Below you'll find 9 crystals of space group P3m1 with their Fermi velocities. These are calculated values. The method was r2SCAN, run in VASP 6.6.1. The structures were not relaxed with the method used here. That step was done with PBEsol. The mean atomic mass is simply taken from the composition.

```
crystal   mean atomic mass (u)  mean Fermi velocity (×10⁵ m/s)
InAgSO                    67.7                            3.07
HfCrN2                    64.6                            3.80
In2AsN                    79.6                            3.87
Ge3C                      57.5                            4.72
AlCoAg2                   75.4                            5.97
Hg2PI                    139.8                            6.48
InNiAuSn                 122.3                            8.05
AgAuPdSn                 132.5                            8.19
CuAg                      85.7                           11.92
```

Crystals with a higher mean atomic mass mostly have a higher Fermi velocity as well. It is a tendency, not a strict rule. Hg2PI and CuAg go against this. Hg2PI has the higher mean atomic mass, 139.8 u against 85.7 u. Yet its Fermi velocity is lower, 6.48 ×10⁵ m/s against 11.92 ×10⁵ m/s. The Fermi velocity of CuAg is the highest here, 11.92 ×10⁵ m/s. The Fermi velocity of InAgSO is the lowest, 3.07 ×10⁵ m/s.